Here we give calculated degree of spin polarisation near the Fermi level and formation energy for 13 crystals that contain chromium. All values come from PBE runs in CP2K.

```
crystal,structure,degree of spin polarisation (%),formation energy (eV/atom)
CrHg2O4,I4/mmm,31.6,-0.745
CrSb2,I4/mcm,21.3,0.201
CrSi,CsCl type,41.3,-0.005
TiCrSe2,P-3m1,1.3,-0.775
CrSb,NiAs type,49.0,0.042
Cr2GaAuO4,C2/m,34.1,-1.492
CrSi,P6_3/mmc,57.5,0.459
BaCrO3,cubic perovskite,100.0,-2.302
Cr2Te3,R-3,77.6,-0.299
CrN,rock salt,78.4,-0.542
NbCr3C4,C2/m,39.5,-0.065
TiCr2Ge6,C222,10.1,-0.026
BaCrSb2,I4/mmm,85.3,-0.466
```

Of all entries, CrSi (P6_3/mmc) has the highest formation energy, at 0.459 eV/atom, and BaCrO3 the lowest, at -2.302 eV/atom. Here the degree of spin polarisation near the Fermi level does not follow the formation energy in any obvious way.